The change in volume per atom and distance to the site's neighbours of iodine-doped crystals that contain selenium

The 9 iodine-doped crystals that contain selenium in the table below are compared by their change in volume per atom and distance to the site's neighbours, which were computed with GPAW 26.7.0 at the PBEsol level.

| crystal | crystal structure | defect | change in volume (%) | mean distance to neighbours (Å) |
|---|---|---|---|---|
| Zn2TeSe | P3m1 | I-doped, cell of 36 atoms | 1.50 | 2.81 |
| BaGa4Se7 | Pc | I-doped, cell of 24 atoms | 3.87 | 2.82 |
| Se | Pm-3m | I-doped, cell of 64 atoms | 1.15 | 2.97 |
| Ba2GeTe2Se2 | P2_1/m | I-doped, cell of 28 atoms | -0.25 | 3.05 |
| ZnSe2 | Pa-3 | I-doped, cell of 24 atoms | 2.57 | 2.79 |
| LiGaSe2 | Pna2_1 | I-doped, cell of 32 atoms | 2.96 | 2.80 |
| ZrSiSe | P4/nmm | I-doped, cell of 24 atoms | 7.32 | 2.93 |
| Cd2TeSe | R3m | I-doped, cell of 28 atoms | 3.25 | 3.04 |
| GaInSe2 | P4/mmm | I-doped, cell of 32 atoms | 2.77 | 2.99 |

Of all the crystals in the table, I-doped Ba2GeTe2Se2 has the largest distance to the site's neighbours at 3.05 Å, while I-doped ZnSe2 has the smallest distance to the site's neighbours at 2.79 Å. For these crystals, the change in volume per atom and the distance to the site's neighbours vary without any clear connection to each other.